For 10 crystals that contain iron, the net spin moment per atom, volume per atom and formation energy were obtained from PBE calculations in VASP 6.6.1 and are collected in the following table.

| crystal | net moment per atom (μB) | volume per atom (Å³) | formation energy (eV/atom) |
|---|---|---|---|
| LiFeCl4 (Cmmm) | 0.83 | 22.9 | -1.06 |
| NbFeP (Pnma) | 0.00 | 12.9 | -0.89 |
| Ta3Fe5B2 (P4/mbm) | 0.02 | 11.4 | -0.45 |
| FeIrP (Amm2) | 0.69 | 12.8 | -0.35 |
| V13Al9Fe8 (R3m) | 0.08 | 13.0 | -0.25 |
| Zr3Fe3Si10Ge2 (P2) | 0.15 | 14.7 | -0.22 |
| FeCo20Re2B6 (Fm-3m) | 0.68 | 9.8 | -0.20 |
| LuFe2C (P6_222) | 0.65 | 12.5 | -0.14 |
| Hf4Nb5Fe4Sn (I4/mcm) | 0.00 | 17.4 | -0.10 |
| Mg8Fe4B (Fd-3m) | 0.61 | 17.3 | 0.17 |

No clear relation between the net spin moment per atom and the formation energy is apparent in this table.